The table lists 10 crystals that contain cerium together with their mean nearest-neighbour distance and density. All values were calculated with MACE-MPA-0 in MACE.

\begin{tabular}{lrr}
\hline
crystal & mean nearest-neighbour distance (Å) & density (g/cm³) \\
\hline
CeSn3 (Cu3Au type) & 3.33 & 7.89 \\
CeTi2Ga2Sb (P4mm) & 2.77 & 6.43 \\
CeSi (Pnma) & 2.76 & 6.06 \\
CeGa2Pd2 (P4/nmm) & 2.67 & 8.40 \\
Ce2Zn17 (R-3m) & 2.65 & 7.41 \\
CeNi2Ge2 (I4/mmm) & 2.54 & 8.03 \\
CeNi2As2 (I4/mmm) & 2.52 & 8.11 \\
Ba2CeZrO6 (P4/mmm) & 2.33 & 6.00 \\
Ce2YScO6 (P3m1) & 2.26 & 6.03 \\
CeGdCuO4 (Cmcm) & 2.18 & 7.63 \\
\hline
\end{tabular}

Sorting by the mean nearest-neighbour distance does not put the density in any clear order. The two quantities appear unrelated here. Of all the crystals, CeGa2Pd2 has the highest density, with 8.40 g/cm³. At the other end stands Ba2CeZrO6, with 6.00 g/cm³. Some crystals here contain oxygen, namely 3 of them. Their density averages 6.55 g/cm³. The rest average 7.48 g/cm³.